Molybdenum vacancies: computed density of states near the Fermi level, maximum shift of a host atom and defect formation energy

The table lists 6 molybdenum vacancies. For each, the density of states near the Fermi level, maximum shift of a host atom and defect formation energy come from LDA calculations run in the unnamed plane-wave code.

<table>
<tr><th>crystal</th><th>crystal structure</th><th>defect</th><th>DOS within 0.4 eV of the Fermi level (states/eV per atom)</th><th>max. shift of a host atom (Å)</th><th>defect formation energy (eV)</th></tr>
<tr><td>Ru3Mo</td><td>P6_3/mmc</td><td>Mo vacancy, cell of 23 atoms</td><td>1.001</td><td>0.073</td><td>3.7</td></tr>
<tr><td>VMoN2</td><td>P6_3/mmc</td><td>Mo vacancy, cell of 31 atoms</td><td>0.489</td><td>0.141</td><td>2.9</td></tr>
<tr><td>WMoN2</td><td>P3m1</td><td>Mo vacancy (site 1 of 2), cell of 31 atoms</td><td>0.344</td><td>0.164</td><td>1.1</td></tr>
<tr><td>W3Mo5N8</td><td>Pm</td><td>Mo vacancy (site 4 of 5), cell of 31 atoms</td><td>0.362</td><td>0.170</td><td>1.0</td></tr>
<tr><td>Zr2NbMoN4</td><td>Pmm2</td><td>Mo vacancy, cell of 31 atoms</td><td>0.392</td><td>0.191</td><td>0.8</td></tr>
<tr><td>MoN</td><td>P6_3mc</td><td>Mo vacancy (site 2 of 2), cell of 47 atoms</td><td>0.427</td><td>0.164</td><td>-0.1</td></tr>
</table>

The Mo vacancy in Zr2NbMoN4 has the largest maximum shift of a host atom in the table (0.191 Å). The smallest maximum shift of a host atom belongs to the Mo vacancy in Ru3Mo (0.073 Å). There is a tendency for the maximum shift of a host atom to be smaller in crystals whose defect formation energy is higher. The Mo vacancy in W3Mo5N8 and the Mo vacancy in MoN go against this. The defect formation energy of the Mo vacancy in W3Mo5N8 is higher (1.0 eV against -0.1 eV), but its maximum shift of a host atom is larger (0.170 Å against 0.164 Å).